A table of crystals that contain vanadium and their density of states near the Fermi level and density

We calculated the density of states near the Fermi level and density of 10 crystals that contain vanadium. The method was PBE, and the program was the unnamed code. The results fill the table below. The mean atomic mass is bookkeeping. It follows from the formula of each crystal.

```
crystal            DOS within 0.2 eV of the Fermi level (states/eV per atom)  mean atomic mass (u)  density (g/cm³)
VPt3 (Cu3Au type)                                                      1.123                   159             17.6
VPbS3 (P6_3/mmc)                                                       0.691                    71              5.7
BaVS3 (P6_3/mmc)                                                       0.660                    57              4.2
VSiGe (F222)                                                           0.620                    51              6.1
VCu2Ge (P4/mmm)                                                        0.557                    63              7.9
VSi2 (Fddd)                                                            0.494                    36              4.6
TaNb2VC3 (R3m)                                                         0.470                    65              9.0
VSiC2 (P3m1)                                                           0.436                    26              3.9
V2In2S3O3 (C2)                                                         0.408                    48              4.6
TiVSi2Ge2 (F222)                                                       0.366                    50              5.8
```

As a rule, the mean atomic mass goes up with the density of states near the Fermi level. It is a tendency, not a law. Not every crystal fits. VSiGe has a higher density of states near the Fermi level than TaNb2VC3, 0.620 states/eV per atom against 0.470 states/eV per atom. Yet its mean atomic mass is lower, 51 u against 65 u. The density of states near the Fermi level ranges from 0.366 states/eV per atom for TiVSi2Ge2 up to 1.123 states/eV per atom for VPt3.

Volumes from PBE tend to be a little too large. As a result, the densities come out slightly low.